For 8 crystals of space group I4/mcm that contain gallium, the formation energy and mean nearest-neighbour distance were calculated at the r2SCAN level in the unnamed code. The results are tabulated below. The mean atomic mass column was taken from the formula, not from the calculations.

```
crystal,formation energy (eV/atom),mean nearest-neighbour distance (Å),mean atomic mass (u)
Na2Ga,-0.05,3.01,39
GaInTe2,-0.36,2.84,110
GaTlSe2,-0.68,2.64,108
GaPt3,-0.48,2.60,164
Ba3GaO5,-2.50,2.23,62
GaBiO3,-1.57,2.06,65
ScGaO3,-2.12,2.04,33
AlGaO3,-2.21,1.88,29
```

The mean nearest-neighbour distance ranged from 1.88 Å for AlGaO3 to 3.01 Å for Na2Ga. A larger mean nearest-neighbour distance mostly went together with a higher formation energy. The trend did not hold for Ba3GaO5 compared with ScGaO3. Although Ba3GaO5 had the larger mean nearest-neighbour distance (2.23 Å versus 2.04 Å), its formation energy (-2.50 eV/atom) was lower than that of ScGaO3 (-2.12 eV/atom).